Calculated volume per atom, median optical transition energy and band gap of crystals that contain barium

The table below lists the volume per atom, median optical transition energy and band gap of 8 crystals that contain barium, as calculated with r2SCAN in VASP 6.6.1. The mean atomic mass is not a calculated result. It follows directly from the chemical formula.

\begin{tabular}{lrrrrr}
\hline
crystal & structure & volume per atom (Å³) & mean atomic mass (u) & median optical transition energy (eV) & band gap (eV) \\
\hline
BaHfSb2O8 & P-3m1 & 17.803 & 57.28 & 8.73 & 3.10 \\
BaSrSb2O6 & Cm & 14.791 & 56.45 & 6.17 & 1.11 \\
BaHfP2O8 & P-3m1 & 14.890 & 42.15 & 11.97 & 5.14 \\
Ba2TaBiO6 & R-3 & 15.811 & 76.06 & 7.09 & 2.90 \\
Ba2BiSbO6 & R-3 & 15.730 & 70.14 & 7.60 & 2.30 \\
Ba3CdO4 & Amm2 & 20.096 & 73.55 & 7.27 & 0.58 \\
Ba2TaBiO6 & C2/m & 15.803 & 76.06 & 7.08 & 2.83 \\
BaO & NiAs type & 20.521 & 76.66 & 8.05 & 2.90 \\
\hline
\end{tabular}

In general, crystals with a larger band gap also have a higher median optical transition energy, although the relation is not strict. The tendency is not followed by Ba2TaBiO6 (R-3) and Ba2BiSbO6. Here Ba2TaBiO6 (R-3) has the larger band gap, 2.90 eV compared with 2.30 eV, while its median optical transition energy of 7.09 eV is lower than the value of 7.60 eV for Ba2BiSbO6. The highest median optical transition energy in the table belongs to BaHfP2O8 (11.97 eV). The lowest belongs to BaSrSb2O6 (6.17 eV).